**Crystals that contain tantalum: c-axis Drude plasma energy, formation energy and c-axis product of resistivity and mean free path**

Calculated values of c-axis Drude plasma energy, formation energy and c-axis product of resistivity and mean free path are given for 6 crystals that contain tantalum. The calculations used PBEsol in GPAW.

| crystal | structure | c-axis Drude plasma energy (eV) | formation energy (eV/atom) | c-axis product of resistivity and mean free path (×10⁻¹⁶ Ω m²) |
|---|---|---|---|---|
| TaSiP | P4/nmm | 2.9 | −0.7159 | 31.444 |
| TiTaGe2 | P4mm | 4.0 | −0.3696 | 16.796 |
| TaAu | P4/mmm | 5.1 | −0.0742 | 15.158 |
| Ta2W | I4/mmm | 6.1 | −0.0716 | 8.954 |
| Ta2V | I4/mmm | 6.3 | 0.0291 | 6.418 |
| TaSiC2 | P-4m2 | 3.8 | 0.2262 | 14.771 |

The highest formation energy belongs to TaSiC2 and the lowest formation energy to TaSiP. Where the formation energy is higher, the c-axis product of resistivity and mean free path is mostly smaller. For TaSiC2 and Ta2W the order is different: TaSiC2 has the higher formation energy (0.2262 eV/atom versus −0.0716 eV/atom), while its c-axis product of resistivity and mean free path (14.771 ×10⁻¹⁶ Ω m²) is larger than that of Ta2W (8.954 ×10⁻¹⁶ Ω m²).